Log entry: elastic constant C44 and maximum zone-centre phonon frequency without LO shift of crystals of two elements

For 10 crystals of two elements I ran HSE06 calculations in the unnamed plane-wave code to get the elastic constant C44 and maximum zone-centre phonon frequency without LO shift. The values are in the table.

```
crystal   structure  C44 (GPa)  max. phonon at Γ, no LO shift (cm⁻¹)
Au3N      ReO3 type       15.6                                   469
PbS       rock salt       21.8                                    36
TiCu2        P6/mmm       36.8                                   231
ZnO        wurtzite       42.9                                   549
Cu7Ge         Fm-3m       84.1                                   231
Ta3Pt         Pm-3n       88.1                                   272
TiNi3    Cu3Au type      125.7                                   275
Ti3N2          R-3m      135.4                                   567
RuO2         rutile      135.8                                   716
TaC       rock salt      201.9                                   570
```

Crystals with a higher maximum zone-centre phonon frequency without LO shift mostly have a higher elastic constant C44 as well, though not in every case. One exception is Au3N: its maximum zone-centre phonon frequency without LO shift is higher than that of Cu7Ge (469 cm⁻¹ against 231 cm⁻¹), yet its elastic constant C44 is lower (15.6 GPa against 84.1 GPa). The maximum zone-centre phonon frequency without LO shift of RuO2, 716 cm⁻¹, is the highest maximum zone-centre phonon frequency without LO shift here, while that of PbS, 36 cm⁻¹, is the lowest maximum zone-centre phonon frequency without LO shift.